**Layer spacing, effective hole mass and minimum direct gap across sheets that contain selenium**

For 7 sheets that contain selenium, we calculated the layer spacing, effective hole mass and minimum direct gap with rev-vdW-DF2 in CP2K, and the results are gathered in the table below.

| crystal | form | layer spacing (Å) | hole mass (mₑ) | minimum direct gap (eV) |
|---|---|---|---|---|
| PbBi2Se4 | 2 layers | 13.31 | 1.364 | 0.500 |
| CdPSe3 | 2 layers | 6.71 | 0.563 | 1.365 |
| WMoSe3S | 2 layers | 6.46 | 1.090 | 1.529 |
| W2MoSe3S3 | 2 layers | 6.46 | 1.211 | 1.476 |
| ZrHfSe4 | 2 layers | 6.22 | 0.182 | 0.428 |
| Sn2Se3S | 2 layers | 6.01 | 0.417 | 0.777 |
| Ge2SeS | 4 layers | 5.45 | 0.464 | 0.984 |

- The largest effective hole mass in the table belongs to PbBi2Se4 (1.364 mₑ). The smallest effective hole mass belongs to ZrHfSe4 (0.182 mₑ).
- Crystals with a larger effective hole mass mostly have a larger layer spacing as well, although this is a tendency rather than a strict rule.
- Not every pair follows this. Although Ge2SeS has a larger effective hole mass than ZrHfSe4 (0.464 mₑ against 0.182 mₑ), its layer spacing is smaller (5.45 Å against 6.22 Å).